# Point defects in crystals that contain fluorine: maximum atomic spin moment and gap between filled and empty levels

Listed in this table are 6 point defects in crystals that contain fluorine, together with their maximum atomic spin moment and gap between filled and empty levels. All values were calculated with rSCAN using VASP 6.6.1. Before these calculations, the structures were relaxed with a different method, PBE.

```
crystal	crystal structure	defect	max. spin moment of an atom (μB)	gap between filled and empty levels (eV)
CaF2	Pnma	Bi-doped, cell of 24 atoms	0.61	1.36
KAuF4	I4/mcm	Se-doped, cell of 24 atoms	0.53	0.80
Na3HfF8	Cmcm	H interstitial, cell of 25 atoms	0.46	2.04
CsBe2BO3F2	R32	B vacancy, cell of 35 atoms	0.76	0.00
NaBiF4	R-3m	Se-doped, cell of 24 atoms	0.53	0.00
BaLiGaF6	P312	H interstitial, cell of 28 atoms	0.38	3.77
```

The maximum atomic spin moment generally decreases as the gap between filled and empty levels increases. Where the gap between filled and empty levels is larger, the maximum atomic spin moment is for the most part smaller. An exception is found in Bi-doped CaF2 and Se-doped NaBiF4. The gap between filled and empty levels of Bi-doped CaF2 is larger (1.36 eV against 0.00 eV), but its maximum atomic spin moment, at 0.61 μB, is larger than that of Se-doped NaBiF4, at 0.53 μB.